Computed Sommerfeld coefficient, maximum lasting d-shell moment and quasiparticle mass enhancement of crystals that contain tungsten

What you see in the table are the Sommerfeld coefficient, maximum lasting d-shell moment and quasiparticle mass enhancement of 8 crystals that contain tungsten, calculated with PBEsol+DMFT using w2dynamics. The geometry of each crystal comes from an earlier relaxation with PBEsol. The DMFT results are for the paramagnetic state at 600 K. The column with the mean atomic mass needs no calculation at all. You can read it off the formula.

| crystal | Sommerfeld coefficient γ (mJ/(K²·mol of atoms)) | max. lasting moment of a d shell (μB) | mass enhancement | mean atomic mass (u) |
|---|---|---|---|---|
| Cr3Pt2W3 (R32) | 5.412 | 0.7 | 1.57 | 137.21 |
| Cr2PtW (Ama2) | 5.363 | 0.7 | 1.60 | 120.73 |
| VWO4 (Pmn2_1) | 3.734 | 1.4 | 2.78 | 49.80 |
| CrPt2W5 (P-4m2) | 3.255 | 0.9 | 1.29 | 170.17 |
| RuW (Pmma) | 2.473 | 0.1 | 1.07 | 142.45 |
| RuWN2 (P3m1) | 1.689 | 0.1 | 1.08 | 78.23 |
| WMo (CsCl type) | 1.453 | 0.1 | 1.06 | 139.90 |
| VW3CN3 (P3m1) | 1.044 | 0.1 | 1.04 | 82.06 |

The quasiparticle mass enhancement spans from 1.04 for VW3CN3 up to 2.78 for VWO4. If you sort by Sommerfeld coefficient, the quasiparticle mass enhancement tends to climb along with it. It is a tendency, not a strict rule. Cr3Pt2W3 and VWO4 go against the trend. Cr3Pt2W3 has the larger Sommerfeld coefficient of the two (5.412 mJ/(K²·mol of atoms) versus 3.734 mJ/(K²·mol of atoms)), but its quasiparticle mass enhancement of 1.57 is smaller than the 2.78 we get for VWO4.